This table collects calculated bulk modulus, Debye temperature and Young's modulus for 10 crystals of three elements, obtained with PBEsol in GPAW.

```
crystal           bulk modulus (GPa)  elastic Debye temperature (K)  Young's modulus (GPa)
Ca3ZnO4 (Pm-3m)                  125                            625                    197
Ti2ZnSi (Pmmm)                   140                            462                    163
Zn3CdTe4 (P-43m)                  49                            206                     55
MgZn2Se3 (Imm2)                   59                            257                     60
LuZrHf2 (P-6m2)                   91                            251                    132
Si2Ge3Sn (I-4m2)                  71                            363                    113
GaInSb2 (P-4m2)                   48                            215                     61
RbLuTe2 (R-3m)                    31                            177                     47
CdHgS2 (P-4m2)                    61                            188                     46
Cs4SnS4 (P-43m)                   15                            135                     18
```

Crystals with a higher Debye temperature tend to have a higher Young's modulus. An exception appears when MgZn2Se3 is compared with LuZrHf2. With a Debye temperature of 257 K against 251 K, MgZn2Se3 has the higher Debye temperature, while its Young's modulus (60 GPa) is lower than that of LuZrHf2 (132 GPa). Ca3ZnO4 has the highest Debye temperature in the set, 625 K, while Cs4SnS4 has the lowest Debye temperature, 135 K.